Minimum direct gap, interlayer binding energy and layer spacing of sheets that contain selenium

The table lists the minimum direct gap, interlayer binding energy and layer spacing of 12 sheets that contain selenium. All values were calculated with LDA in GPAW 26.7.0.

```json
[
  {"crystal": "Bi2Te2Se", "form": "turned 180°, Te over Bi", "minimum direct gap (eV)": 0.5, "binding energy of the two layers (J/m²)": 0.260, "layer spacing (Å)": 9.975},
  {"crystal": "MoSe2", "form": "turned 180°, Se over Mo", "minimum direct gap (eV)": 1.6, "binding energy of the two layers (J/m²)": 0.225, "layer spacing (Å)": 6.360},
  {"crystal": "WSeS", "form": "turned 180°, S over W", "minimum direct gap (eV)": 1.3, "binding energy of the two layers (J/m²)": 0.212, "layer spacing (Å)": 6.232},
  {"crystal": "WSe2", "form": "parallel, Se over a hollow", "minimum direct gap (eV)": 1.7, "binding energy of the two layers (J/m²)": 0.201, "layer spacing (Å)": 6.407},
  {"crystal": "InSe", "form": "turned 180°, Se over a hollow", "minimum direct gap (eV)": 1.1, "binding energy of the two layers (J/m²)": 0.173, "layer spacing (Å)": 8.065},
  {"crystal": "GaInSe2", "form": "turned 180°, Se over a hollow", "minimum direct gap (eV)": 1.1, "binding energy of the two layers (J/m²)": 0.158, "layer spacing (Å)": 7.952},
  {"crystal": "Ga2SeS", "form": "parallel, S over Ga", "minimum direct gap (eV)": 1.8, "binding energy of the two layers (J/m²)": 0.144, "layer spacing (Å)": 7.715},
  {"crystal": "BiAsTeSe2", "form": "parallel, Te over Se", "minimum direct gap (eV)": 0.7, "binding energy of the two layers (J/m²)": 0.125, "layer spacing (Å)": 10.326},
  {"crystal": "HfSeS", "form": "parallel, Se over S", "minimum direct gap (eV)": 1.3, "binding energy of the two layers (J/m²)": 0.100, "layer spacing (Å)": 6.451},
  {"crystal": "WTeSe", "form": "turned 180°, Se over Te", "minimum direct gap (eV)": 1.0, "binding energy of the two layers (J/m²)": 0.093, "layer spacing (Å)": 7.386},
  {"crystal": "GeSe", "form": "parallel, Ge over Se", "minimum direct gap (eV)": 1.9, "binding energy of the two layers (J/m²)": 0.087, "layer spacing (Å)": 5.218},
  {"crystal": "In2SeS", "form": "turned 180°, S over Se", "minimum direct gap (eV)": 1.4, "binding energy of the two layers (J/m²)": 0.069, "layer spacing (Å)": 8.850}
]
```

The largest layer spacing in the table belongs to BiAsTeSe2 (10.326 Å). The smallest layer spacing belongs to GeSe (5.218 Å). The layer spacing largely runs against the minimum direct gap. Crystals with a larger minimum direct gap mostly show a smaller layer spacing.

Ga2SeS and WSeS go against this trend. The minimum direct gap of Ga2SeS is larger (1.8 eV against 1.3 eV). Yet its layer spacing is larger: 7.715 Å against 6.232 Å. In2SeS and WTeSe also break the trend. In2SeS has the larger minimum direct gap (1.4 eV vs. 1.0 eV), yet its layer spacing is larger than that of WTeSe (8.850 Å vs. 7.386 Å).